## Results for crystals that contain antimony: volume per atom, density and minimum direct gap

Using VASP 6.6.1 with rVV10, I obtained the volume per atom, density and minimum direct gap of 13 crystals that contain antimony, listed in the table below. The mean atomic mass follows from the formula alone and is not a result of the calculations.

```
crystal         structure  volume per atom (Å³)  mean atomic mass (u)  density (g/cm³)  minimum direct gap (eV)
NbFeSb       half-Heusler                18.156                 90.17             8.25                     1.11
GeBiSb3S7            P3m1                24.809                 72.61             4.86                     0.43
GeSb2Se4              R3m                27.334                 90.29             5.49                     0.32
Sb2Se3               Pnma                28.961                 96.09             5.51                     0.74
SnBiSbTe4             R3m                34.979                137.12             6.51                     0.23
SnBiSbS4              R3m                25.914                 82.53             5.29                     0.49
ScGe2SbS5            P3m1                22.209                 52.48             3.92                     0.89
NbRuSb       half-Heusler                20.404                105.25             8.57                     1.41
ScGe2SbSe5           P3m1                25.244                 78.54             5.17                     0.67
GeBi2Sb2Te7          P3m1                34.138                135.61             6.60                     0.25
GeBiSbS4              R3m                24.829                 75.94             5.08                     0.26
GeBi3SbSe7           P3m1                28.639                114.51             6.64                     0.16
SbS2                 C2/m                24.337                 61.96             4.23                     0.77
```

In general, the volume per atom is smaller where the minimum direct gap is larger, though not in every case. For Sb2Se3 and GeBiSbS4, the trend is reversed: Sb2Se3 has the larger minimum direct gap of the two (0.74 eV and 0.26 eV), but the volume per atom of Sb2Se3 (28.961 Å³) is larger than that of GeBiSbS4 (24.829 Å³). The 6 crystals that contain bismuth have a mean minimum direct gap of 0.30 eV, compared with 0.84 eV for the others.